We calculated the band gaps of 9 crystals that contain oxygen with WC, running the calculations in FLEUR. The table gathers the results. Before these calculations, the crystal structures had been relaxed with a different method, PBEsol. The mean atomic mass in the table is not a result of the calculations. It follows directly from the chemical formula.

| crystal | band gap (eV) | mean atomic mass (u) |
|---|---|---|
| GeO (rock salt) | 0.0 | 44 |
| HfNbO4 (P-4m2) | 0.0 | 56 |
| Cr3O (P-31c) | 0.0 | 43 |
| CaTi2PbO6 (P4/mmm) | 1.9 | 44 |
| PbTiO3 (R3m) | 2.1 | 61 |
| AlInO3 (R3m) | 2.2 | 38 |
| La2ScAlO6 (P4/mmm) | 2.9 | 45 |
| Si3SnO8 (Immm) | 3.5 | 28 |
| LaScO3 (Pnma) | 3.9 | 46 |

The mean atomic mass and the band gap do not follow each other in any clear way across these crystals.